Crystals of two elements and their calculated density of states near the Fermi level, mean nearest-neighbour distance, c-axis Drude plasma energy and basal-plane product of resistivity and mean free path

The following table reports calculated values of the density of states near the Fermi level, mean nearest-neighbour distance, c-axis Drude plasma energy and basal-plane product of resistivity and mean free path for 6 crystals of two elements, obtained at the PBE level in VASP.

| crystal | structure | DOS within 0.2 eV of the Fermi level (states/eV per atom) | mean nearest-neighbour distance (Å) | c-axis Drude plasma energy (eV) | basal-plane product of resistivity and mean free path (×10⁻¹⁶ Ω m²) |
|---|---|---|---|---|---|
| Co2Cu | CdI2 type | 0.72 | 2.45 | 5.831 | 7.0 |
| RhO2 | rutile | 0.65 | 1.96 | 3.258 | 10.9 |
| CdBi2 | P6/mmm | 0.62 | 3.28 | 8.952 | 10.7 |
| Al5Cu | P4/mmm | 0.37 | 2.73 | 9.137 | 5.9 |
| LiMg | P4/mmm | 0.41 | 2.97 | 6.901 | 9.7 |
| MoP | WC type | 0.41 | 2.46 | 5.951 | 12.8 |

The highest density of states near the Fermi level in the set belongs to Co2Cu (0.72 states/eV per atom), and the lowest to Al5Cu (0.37 states/eV per atom). In most of these crystals a higher c-axis Drude plasma energy is matched by a lower density of states near the Fermi level, although this holds as a tendency rather than a rule. A counterexample is provided by CdBi2, whose c-axis Drude plasma energy is higher than that of MoP (8.952 eV against 5.951 eV) while its density of states near the Fermi level is higher (0.62 states/eV per atom against 0.41 states/eV per atom).